Results for crystals of space group Cmc2_1: volume per atom and density

The table lists volume per atom and density for 18 crystals of space group Cmc2_1, calculated with PBE in VASP. The mean atomic mass is not a calculated result. It follows from the formula. PBE usually gives volumes slightly larger than measured, and so densities slightly too low.

| crystal | mean atomic mass (u) | volume per atom (Å³) | density (g/cm³) |
|---|---|---|---|
| Cs2S3 | 72.40 | 36.9 | 3.25 |
| Si2Bi2Se | 110.62 | 31.6 | 5.81 |
| AlIn2As3 | 80.23 | 27.4 | 4.87 |
| Sc2BSb3 | 77.67 | 26.8 | 4.81 |
| AlB2Sb3 | 68.98 | 21.7 | 5.27 |
| Ga2BAs3 | 62.50 | 19.9 | 5.21 |
| Mg2BeS3 | 25.63 | 19.8 | 2.15 |
| Al3Pd | 46.84 | 16.5 | 4.71 |
| ScB2P3 | 26.58 | 14.9 | 2.96 |
| LaTaO4 | 63.98 | 14.1 | 7.56 |
| Si3N2 | 22.45 | 14.0 | 2.66 |
| PbO2 | 79.73 | 13.3 | 9.96 |
| Ga2InN3 | 49.38 | 13.0 | 6.29 |
| MgZn2O3 | 33.84 | 12.3 | 4.57 |
| Mg2ZnO3 | 27.00 | 12.2 | 3.67 |
| Al2GaN3 | 27.62 | 11.0 | 4.17 |
| MgH2 | 8.77 | 9.8 | 1.49 |
| SiO2 | 20.03 | 8.3 | 4.00 |

The density is highest for PbO2 and lowest for MgH2, at 9.96 g/cm³ and 1.49 g/cm³. Crystals with a higher density mostly have a higher mean atomic mass. Not every pair follows this. For Al3Pd the density is 4.71 g/cm³, for Cs2S3 it is 3.25 g/cm³, yet the mean atomic mass of Al3Pd, at 46.84 u, is lower than the 72.40 u of Cs2S3. Although the atoms of Cs2S3 are heavier than those of Al3Pd, each takes up 36.9 Å³ against 16.5 Å³. Since density is mean atomic mass divided by volume per atom, that is the full reason Cs2S3 is less dense. The mean density is 2.97 g/cm³ among the 4 crystals that contain magnesium and 5.11 g/cm³ among the rest.